Computed minimum direct gaps across crystals that contain aluminium

For 21 crystals that contain aluminium, the table gives the minimum direct gaps. These are calculated values, obtained with PBE in VASP 6.6.1. The geometries used here come from an earlier relaxation with r2SCAN, not with the method that produced the tabulated values. Unlike the other columns, the mean atomic mass comes from the formula alone and needs no calculation.

```
crystal             minimum direct gap (eV)  mean atomic mass (u)
Al2GaAs3 (P3m1)                       1.093                 58.08
Sc4AlGaN6 (C2/m)                      1.516                 30.05
AlGa4As5 (Imm2)                       0.745                 68.05
YAl2N3 (P2_1/m)                       1.565                 30.82
Al2BN3 (P3m1)                         4.540                 17.80
TaAlO4 (Cmc2_1)                       3.429                 45.32
Al4As2PN (I-4)                        0.960                 37.84
GaAlN2 (P-4m2)                        2.766                 31.18
AlGaIn2S6 (P1)                        1.550                 51.87
ScAlN2 (P-6m2)                        1.772                 24.99
AlCuS2 (I-42d)                        1.837                 38.66
AlInO3 (P6_3/mmc)                     2.710                 37.96
SrAl2SnO6 (I-42m)                     0.984                 35.63
ScAlN2 (Pna2_1)                       3.044                 24.99
AlIn7AsP7 (Pm)                        0.612                 70.15
ScAlN2 (I-42d)                        2.713                 24.99
Al2O3 (Pna2_1)                        5.141                 20.39
Al2GaAs3 (Imm2)                       1.443                 58.08
Li3Al2GaO6 (C2/m)                     5.599                 20.04
Sr2NbAlO6 (P4/mmm)                    1.086                 39.11
AlIn3N4 (Pc)                          0.471                 53.43
```

The largest minimum direct gap in the table belongs to Li3Al2GaO6, at 5.599 eV. At the other end, AlIn3N4 has the smallest minimum direct gap, at 0.471 eV. There is a general tendency for a larger minimum direct gap to go with a lower mean atomic mass. Do not expect it to hold for every pair. Compare TaAlO4 with Sc4AlGaN6. The minimum direct gap is 3.429 eV for TaAlO4 and 1.516 eV for Sc4AlGaN6, so TaAlO4 has the larger minimum direct gap. Even so, its mean atomic mass is higher: 45.32 u against 30.05 u. If you separate out the 5 crystals that contain arsenic, their mean minimum direct gap comes to 0.971 eV. The remaining crystals have a mean of 2.545 eV.